Here we have 10 crystals of two elements, and for each of them the density, volume per atom and formation energy as calculated with LDA. The calculations were run in CP2K.

| crystal | density (g/cm³) | volume per atom (Å³) | formation energy (eV/atom) |
|---|---|---|---|
| SnO2 (P6_3/mmc) | 3.1 | 27.2 | -1.29 |
| Ge5Pb (P2_1) | 7.2 | 21.8 | 0.19 |
| SiGe (I2_12_12_1) | 4.1 | 20.6 | 0.01 |
| SiSn (I-4m2) | 5.9 | 20.6 | 0.36 |
| Al6Se7 (P2_1/m) | 4.5 | 20.3 | -0.68 |
| SiGe (Iba2) | 4.5 | 18.8 | 0.15 |
| AlGa (Cmmm) | 4.8 | 16.7 | 0.07 |
| Sc2O3 (P4_2/mcm) | 3.7 | 12.5 | -3.51 |
| Ni7Si4 (P-6m2) | 7.3 | 10.8 | -0.52 |
| AlN (P4_2/mnm) | 3.2 | 10.6 | -1.74 |

As a rule, though not a strict one, the crystals with a higher density are also those with a higher formation energy. Ni7Si4 does not fit this tendency: its density is higher than that of SiGe (Iba2) (7.3 g/cm³ against 4.5 g/cm³), yet its formation energy is lower (-0.52 eV/atom against 0.15 eV/atom). We see the same kind of departure with Sc2O3 and SnO2. Here the density is higher for Sc2O3 (3.7 g/cm³) than for SnO2 (3.1 g/cm³), and still the formation energy of Sc2O3 is lower, at -3.51 eV/atom as opposed to -1.29 eV/atom for SnO2. The mean formation energy is 0.12 eV/atom for the 3 crystals that contain germanium and -1.04 eV/atom for all the others.